For 10 crystals of space group P-4m2, the table reports the elastic constant C44 and elastic constant C11. These are calculated values: VASP was used with r2SCAN throughout.

| crystal | C44 (GPa) | C11 (GPa) |
|---|---|---|
| KYCdN2 | 5.63 | 104.2 |
| SiPb3 | 13.09 | 53.1 |
| Hg4Te3Se | 18.59 | 65.0 |
| AlTlSb2 | 30.36 | 81.2 |
| In4Sb3P | 31.38 | 85.5 |
| SiSn3 | 38.87 | 97.7 |
| SiGe2Pb | 41.58 | 113.6 |
| SiGe3 | 71.11 | 164.0 |
| Si7Ge | 81.13 | 194.1 |
| Si3C | 127.64 | 231.7 |

There is a tendency, with some exceptions, for the elastic constant C44 to be higher in crystals where the elastic constant C11 is higher. KYCdN2 and AlTlSb2 go against this tendency. The elastic constant C11 of KYCdN2 (104.2 GPa) is higher than that of AlTlSb2 (81.2 GPa), yet its elastic constant C44 (5.63 GPa) is lower than the elastic constant C44 of AlTlSb2 (30.36 GPa). Consider SiGe3 71.11 GPa, SiSn3 38.87 GPa, SiPb3 13.09 GPa. Here a single element moves down its group, and the elastic constant C44 goes down with every step.